The following table holds results for 9 crystals of space group R-3m, namely their elastic constant C33, elastic constant C11 and elastic constant C44. These were computed with PET-OMat-S in UPET.

\begin{tabular}{lrrr}
\hline
crystal & C33 (GPa) & C11 (GPa) & C44 (GPa) \\
\hline
NiPdGe4 & 126 & 128 & 27.0 \\
Ta2Nb2WGe5 & 146 & 196 & 93.5 \\
Ti4MoN5 & 422 & 448 & 169.7 \\
ZrTi4N5 & 434 & 448 & 167.7 \\
Ga4InN5 & 428 & 380 & 106.0 \\
Ta3Nb2C5 & 481 & 518 & 203.6 \\
LiGaS2 & 124 & 132 & 41.6 \\
Ti2Fe4SnC & 315 & 212 & 45.6 \\
Fe5Co3Pt2 & 288 & 254 & 27.9 \\
\hline
\end{tabular}

The highest elastic constant C33 in the table belongs to Ta3Nb2C5 (481 GPa), and the lowest to LiGaS2 (124 GPa). Across most of the table, the crystals with a higher elastic constant C11 are also the ones with a higher elastic constant C33. This does not hold for Ti4MoN5 and Ga4InN5. Although Ti4MoN5 has the higher elastic constant C11 of the two (448 GPa against 380 GPa), its elastic constant C33 is lower, at 422 GPa against 428 GPa. Among the crystals, 3 contain nitrogen. Their mean elastic constant C33 is 428 GPa, compared with 247 GPa for the remaining ones.